Table of computed Debye temperature, mean nearest-neighbour distance and elastic constant C44 for crystals of space group P4/mmm that contain platinum

For 17 crystals of space group P4/mmm that contain platinum, the table reports the Debye temperature, mean nearest-neighbour distance and elastic constant C44. All entries come from SevenNet-l3i5 calculations that we run in SevenNet.

| crystal | elastic Debye temperature (K) | mean nearest-neighbour distance (Å) | C44 (GPa) |
|---|---|---|---|
| Co2Ni5Pt | 438.22 | 2.4994 | 137.9 |
| Fe5Co4Pt | 420.57 | 2.4016 | 133.2 |
| CoNi6Pt | 404.78 | 2.4890 | 110.6 |
| Co2NiPt | 398.49 | 2.5315 | 113.3 |
| Fe2Ni5Pt | 374.43 | 2.5082 | 91.1 |
| Mn2Ni5Pt | 372.85 | 2.5269 | 87.0 |
| Mn2CoPt | 340.34 | 2.5666 | 104.5 |
| Ni5Pd2Pt | 334.22 | 2.5827 | 91.4 |
| NiPtRu2 | 313.26 | 2.6614 | 95.8 |
| Fe7Pd6Pt | 303.28 | 2.6636 | 68.4 |
| HfCoPt6 | 273.40 | 2.7795 | 97.4 |
| MnPt | 259.75 | 2.7216 | 90.5 |
| NiPt2Sn | 246.12 | 2.8057 | 52.5 |
| Fe3Pt2 | 231.51 | 2.6065 | 37.3 |
| Zr2CuPt | 210.46 | 2.8511 | 44.3 |
| Y2ZnPt | 197.35 | 3.0557 | 24.1 |
| Hf2CuPt | 190.56 | 2.8308 | 46.4 |

A larger mean nearest-neighbour distance mostly goes with a lower Debye temperature in this set. The trend does not hold for HfCoPt6 and Fe3Pt2. Although the mean nearest-neighbour distance of HfCoPt6 is larger (2.7795 Å against 2.6065 Å), its Debye temperature is higher (273.40 K against 231.51 K).